Here are effective hole mass, density and mean nearest-neighbour distance of 15 crystals of four elements. Every number comes from an rVV10 calculation in the unnamed code.

\begin{tabular}{lrrr}
\hline
crystal & hole mass (mₑ) & density (g/cm³) & mean nearest-neighbour distance (Å) \\
\hline
H2C4NO (P2\_1/c) & 2.370 & 1.6 & 1.2287 \\
TeH5C5N3 (P-1) & 2.127 & 2.3 & 1.2196 \\
GaB3P2N2 (Pmm2) & 0.424 & 2.8 & 1.6206 \\
GaAsP2S6 (R3) & 0.944 & 2.9 & 2.2176 \\
AlGaBN3 (P-3m1) & 0.504 & 3.0 & 1.7429 \\
Y3GeSbS7 (P3m1) & 1.171 & 3.8 & 2.7071 \\
Ga2B2AsN3 (Pmm2) & 1.511 & 3.9 & 1.7275 \\
ScGaBN3 (Amm2) & 3.214 & 4.0 & 1.7026 \\
Sc2GeTe2S2 (R3m) & 0.294 & 4.3 & 2.6963 \\
ScPbAsI2 (P-6m2) & 0.718 & 4.7 & 3.0152 \\
Si4Sn4Te9S3 (P1) & 0.687 & 4.8 & 2.4901 \\
Ge4SnTe4Se (R3m) & 0.271 & 5.7 & 2.8782 \\
PbAs2Te2S2 (R-3m) & 0.224 & 5.9 & 2.8606 \\
Mg5CdPb6O12 (I4mm) & 1.232 & 6.3 & 2.1709 \\
GeSnBi4Te8 (P-1) & 0.104 & 7.0 & 3.1090 \\
\hline
\end{tabular}

In most cases, the crystal with the larger mean nearest-neighbour distance has the smaller effective hole mass. Y3GeSbS7 goes against this: its mean nearest-neighbour distance is larger than that of GaB3P2N2 (2.7071 Å against 1.6206 Å), yet its effective hole mass is larger (1.171 mₑ against 0.424 mₑ).